# Point defects in crystals that contain arsenic: maximum shift of a host atom and outward shift of the neighbours

Here are maximum shift of a host atom and outward shift of the neighbours for 10 point defects in crystals that contain arsenic. The calculations used PET-MAD-S 1.6 and were carried out in UPET.

<table>
<tr><th>crystal</th><th>crystal structure</th><th>defect</th><th>max. shift of a host atom (Å)</th><th>mean outward shift of neighbours (Å)</th></tr>
<tr><td>B5As2N3</td><td>R3m</td><td>N vacancy (site 3 of 3), cell of 39 atoms</td><td>1.532</td><td>−1.53</td></tr>
<tr><td>OsAs2</td><td>Pnnm</td><td>As-on-Os antisite, cell of 24 atoms</td><td>0.167</td><td>0.13</td></tr>
<tr><td>Al2Ga4As3P3</td><td>Cm</td><td>P vacancy (site 1 of 3), cell of 35 atoms</td><td>0.591</td><td>−0.03</td></tr>
<tr><td>Al3GaSbAs3</td><td>R3m</td><td>As-on-Al antisite, cell of 32 atoms</td><td>0.108</td><td>0.10</td></tr>
<tr><td>AlGa5As6</td><td>Cm</td><td>As-on-Ga antisite (site 2 of 5), cell of 24 atoms</td><td>0.118</td><td>0.09</td></tr>
<tr><td>GaB2As3</td><td>Imm2</td><td>B vacancy, cell of 29 atoms</td><td>0.144</td><td>−0.01</td></tr>
<tr><td>Cu8Sb3As</td><td>P4mm</td><td>As-on-Sb antisite (site 3 of 3), cell of 24 atoms</td><td>0.241</td><td>−0.07</td></tr>
<tr><td>Ga2InSb2As</td><td>P3m1</td><td>Sb vacancy (next to 4 Ga), cell of 23 atoms</td><td>0.816</td><td>−0.02</td></tr>
<tr><td>In2AsP</td><td>Cm</td><td>In-on-As antisite (site 3 of 3), cell of 24 atoms</td><td>0.194</td><td>0.12</td></tr>
<tr><td>Na2Re2AsP</td><td>P4mm</td><td>P vacancy, +3% biaxial strain in the (001) plane, cell of 23 atoms</td><td>0.470</td><td>−0.33</td></tr>
</table>

- A larger maximum shift of a host atom tends to go with a smaller outward shift of the neighbours.
- The As-on-Os antisite in OsAs2 and the As-on-Al antisite in Al3GaSbAs3 run against this tendency. The maximum shift of a host atom of the As-on-Os antisite in OsAs2 is larger, at 0.167 Å against 0.108 Å. Yet its outward shift of the neighbours is larger, at 0.13 Å against 0.10 Å.
- The outward shift of the neighbours ranges from −1.53 Å for the N vacancy in B5As2N3 to 0.13 Å for the As-on-Os antisite in OsAs2.